## Crystals that contain carbon: volume per atom and bulk modulus

The rows hold 19 crystals that contain carbon. Their volume per atom and bulk modulus are calculated values, obtained with PET-MAD-S 1.6 in UPET. Mean atomic masses follow from the formulas. They are not results of the calculations.

```
crystal       structure  volume per atom (Å³)  mean atomic mass (u)  bulk modulus (GPa)
SiGePb4C2            Pm                  24.8                119.19                54.5
Si3Ge4Pb2C          R3m                  22.8                 80.12                61.6
La3PbC            Pm-3m                  28.2                127.19                65.0
Ti2ZnCdSe2C2       Pmm2                  18.5                 56.94                87.5
Si2Ge2SnC          Imm2                  19.1                 55.36                93.7
Zr4CdGeC2         P-6m2                  17.5                 71.74               118.0
ScTaC2         P6_3/mmc                  11.8                 62.48               202.6
HfTa3C4           P-43m                  14.4                 96.17               204.9
Hf5C2N3          I4/mmm                  12.0                 95.85               222.2
ZrTi2VC4           C2/m                  10.7                 35.74               232.3
Hf2Nb2CN3          R-3m                  11.5                 74.60               238.9
Hf4Ta2NbC7         C2/m                  11.8                 89.49               239.4
HfTa2C3            Immm                  11.5                 96.07               246.0
TaAlC2             R-3m                  10.4                 57.99               252.3
Ti2VCN2          I4/mmm                   9.4                 31.12               253.6
TiTaCN               Cm                  10.4                 63.71               253.8
HfTa2Nb2C5         R-3m                  11.4                 78.63               253.9
HfMoCN              R3m                  11.1                 75.11               266.6
TiNb2CN2           Imm2                  10.6                 45.62               274.3
```

The bulk modulus ranges from 54.5 GPa for SiGePb4C2 to 274.3 GPa for TiNb2CN2. Where the volume per atom is larger, the bulk modulus is mostly lower. Exceptions exist. Take HfMoCN: its volume per atom, 11.1 Å³, is larger than that of TaAlC2, 10.4 Å³. Yet its bulk modulus, 266.6 GPa, is higher than that of TaAlC2, 252.3 GPa. The crystals that contain lead, 3 of them, have a mean bulk modulus of 60.4 GPa. For those that do not, it is 215.0 GPa.